# A survey of ionisation energy and minimum direct gap in films that contain magnesium

For 18 films that contain magnesium, the ionisation energy and minimum direct gap were calculated with LDA, using SIESTA. The results are collected in the table that follows.

| crystal | crystal structure | film | ionisation energy (eV) | minimum direct gap (eV) |
|---|---|---|---|---|
| Mg2Zn3F10(001) | – | 8 Å, Mg at the surface | 7.092 | 4.62 |
| MgCdTeS(11-20) | R3m | 6.5 Å | 5.752 | 1.99 |
| MgZnO2(010) | Cm | 8.2 Å | 5.774 | 2.23 |
| Mg4CdO5(010) | Immm | 6.5 Å | 5.165 | 2.40 |
| MgZn3O4(11-20) | P3m1 | 6.4 Å | 5.897 | 2.04 |
| MgZnSeS(11-20) | P3m1 | 4.0 Å | 6.490 | 3.35 |
| MgF2(100) | rutile | 13.9 Å | 9.397 | 6.54 |
| MgGeAs2(110) | I-42d | 10.6 Å | 5.268 | 0.87 |
| MgGeO3(001) | Pnma | 5.0 Å | 6.370 | 2.27 |
| MgZnSe2(10-10) | P6_3mc | 10.8 Å | 5.854 | 1.79 |
| MgZn2S3(010) | Cc | 17.2 Å | 6.211 | 2.82 |
| MgO(110) | rock salt | 9.0 Å | 4.612 | 2.12 |
| MgCdS2(11-20) | P3m1 | 8.1 Å | 6.504 | 2.66 |
| Ca3Mg2Cl10(001) | – | 10 Å, Mg at the surface | 7.401 | 4.81 |
| Mg4Se3S(11-20) | R3m | 10.3 Å | 6.280 | 2.82 |
| CaMgS2(10-10) | R-3m | 5.6 Å | 4.528 | 2.11 |
| Mg3Zn2O5(0001) | – | 11 Å, Zn at the surface | 6.207 | 2.36 |
| MgCdTe2(11-20) | P3m1 | 6.9 Å | 5.761 | 2.29 |

The minimum direct gap ranges from 0.87 eV for MgGeAs2(110) to 6.54 eV for MgF2(100). Broadly speaking, ionisation energy and minimum direct gap increase together in this table. The trend fails for MgZn3O4(11-20) against Mg4CdO5(010): MgZn3O4(11-20) leads in ionisation energy (5.897 eV against 5.165 eV), but its minimum direct gap is smaller (2.04 eV against 2.40 eV).